## Ionisation energy, minimum direct gap and electron affinity across films that contain tin, as calculated

Using PBE+D3 as implemented in CP2K, we computed the ionisation energy, minimum direct gap and electron affinity of 8 films that contain tin, and the table shows them side by side. The structures themselves come from an earlier relaxation with PBEsol.

| crystal | crystal structure | film | ionisation energy (eV) | minimum direct gap (eV) | electron affinity (eV) |
|---|---|---|---|---|---|
| SiGe2Sn(010) | Fmm2 | 14.8 Å, H-capped | 4.4 | 0.4 | 4.079 |
| Si3GeSn2(11-20) | P3m1 | 8.3 Å, H-capped | 4.6 | 1.2 | 3.408 |
| Mg2SiSnN4(100) | I-4 | 9.4 Å | 5.3 | 0.2 | 5.112 |
| SnPbOF2(100) | Pmmn | 15.9 Å | 5.9 | 2.5 | 3.481 |
| CdSnO3(0001) | R-3 | 15.0 Å | 6.5 | 1.5 | 4.997 |
| GeSnO4(010) | Cmmm | 13.1 Å | 7.4 | 1.0 | 6.402 |
| SnO2(010) | Pbca | 4.8 Å | 8.4 | 2.5 | 5.975 |
| SnSiO4(110) | C222_1 | 5.1 Å | 8.5 | 2.9 | 5.840 |

Across the table, minimum direct gaps run from 0.2 eV for Mg2SiSnN4(100) to 2.9 eV for SnSiO4(110). Sorting the table by minimum direct gap reveals a broad trend: crystals with a larger minimum direct gap mostly have a higher ionisation energy too. One pair that goes against it is SnPbOF2(100) and GeSnO4(010). Although SnPbOF2(100) has the larger minimum direct gap, 2.5 eV compared with 1.0 eV, its ionisation energy of 5.9 eV is lower than the 7.4 eV of GeSnO4(010). The 5 crystals that contain oxygen have a mean minimum direct gap of 2.1 eV, against 0.6 eV for the rest.